Crystals with the zinc-blende structure and their computed shear modulus, elastic constant C44 and elastic constant C11

I calculated the shear modulus, elastic constant C44 and elastic constant C11 of 8 crystals with the zinc-blende structure with rSCAN, using GPAW, and put the results in the table below.

```json
[
  {"crystal": "GaP", "shear modulus (GPa)": 56.4, "C44 (GPa)": 71.5, "C11 (GPa)": 144.6},
  {"crystal": "AlAs", "shear modulus (GPa)": 45.1, "C44 (GPa)": 58.2, "C11 (GPa)": 117.2},
  {"crystal": "InP", "shear modulus (GPa)": 35.0, "C44 (GPa)": 46.9, "C11 (GPa)": 98.9},
  {"crystal": "AlSb", "shear modulus (GPa)": 32.9, "C44 (GPa)": 41.7, "C11 (GPa)": 86.5},
  {"crystal": "InAs", "shear modulus (GPa)": 29.1, "C44 (GPa)": 38.7, "C11 (GPa)": 82.2},
  {"crystal": "CuI", "shear modulus (GPa)": 15.2, "C44 (GPa)": 22.0, "C11 (GPa)": 54.7},
  {"crystal": "CuBr", "shear modulus (GPa)": 11.1, "C44 (GPa)": 16.6, "C11 (GPa)": 57.4},
  {"crystal": "CuCl", "shear modulus (GPa)": 8.7, "C44 (GPa)": 12.5, "C11 (GPa)": 64.9}
]
```

Of all the entries, GaP comes out with the highest elastic constant C44 (71.5 GPa), while the lowest elastic constant C44 belongs to CuCl (12.5 GPa). Every crystal keeps its place whether I rank them by shear modulus or by elastic constant C44. The mean elastic constant C44 is 17.0 GPa among the 3 crystals that contain copper, against 51.4 GPa among those that don't.